The table lists the maximum atomic spin moment, work function and surface energy of 9 films that contain chromium. All values come from calculations with PBEsol in VASP.

```
crystal       crystal structure    film  max. spin moment of an atom (μB)  work function (eV)  surface energy (J/m²)
YCrO4(001)               I4_1/a  11.1 Å                              1.11                 4.9                    0.7
CrTe(11-20)           NiAs type   6.0 Å                              3.51                 4.3                    0.7
CrSb2(001)                 Pnnm   7.8 Å                              3.42                 4.3                    1.0
Cr3S4(001)                 C2/m   5.2 Å                              1.45                 5.4                    1.1
VCr2O6(001)            P4_2/mnm   8.6 Å                              2.25                 4.5                    1.5
CrB2(10-11)              P6/mmm   5.8 Å                              0.00                 5.1                    1.7
Ti2CrN3(001)               Immm  13.2 Å                              2.12                 3.4                    2.8
CrFeSi2(001)               P2_1   9.0 Å                              1.72                 4.7                    3.0
CrB(001)                   Cmcm   5.8 Å                              1.26                 4.9                    4.3
```

The work function and the maximum atomic spin moment mostly run in opposite directions: a larger work function usually comes with a smaller maximum atomic spin moment. Compared with YCrO4(001), Cr3S4(001) has a larger work function (5.4 eV against 4.9 eV) and still a maximum atomic spin moment that is larger (1.45 μB against 1.11 μB). The table places Cr3S4(001) at the top in work function with 5.4 eV and Ti2CrN3(001) at the bottom with 3.4 eV.